The following table contains 9 point defects in crystals that contain oxygen. For each, the change in volume per atom and distance to the site's neighbours were computed with PBEsol in VASP 6.6.1.

```
crystal    crystal structure                                                              defect  change in volume (%)  mean distance to neighbours (Å)
LiHC2O2                  P-1                                          Ge-doped, cell of 36 atoms                  4.64                           1.5228
MgZn2CdO4                 Pm                                           B-doped, cell of 32 atoms                 -3.46                           1.5274
Hf2SiSnO8              I-4m2                                          Ge-doped, cell of 48 atoms                 -1.62                           1.7392
CdO                 wurtzite  Al-doped, −1% biaxial strain in the (0001) plane, cell of 36 atoms                 -1.92                           1.8099
SrCu2O3                 Cmmm                                                             16.7% N                  0.36                           1.8764
Cu2O                   Pn-3m                                          Mn-doped, cell of 24 atoms                  0.90                           1.8766
Mg3Zn4O7                  Cm                                                             14.3% N                  0.66                           1.9949
MgSnO3                   R-3                                          Na-doped, cell of 40 atoms                  1.70                           2.2875
Ca3GeO                  Imma                                          Si-doped, cell of 30 atoms                 -0.12                           3.3078
```

The distance to the site's neighbours and the change in volume per atom do not appear to be related in any systematic way here. No crystal in the table exceeds the change in volume per atom of Ge-doped LiHC2O2, which is 4.64 %, and none falls below that of B-doped MgZn2CdO4, which is -3.46 %.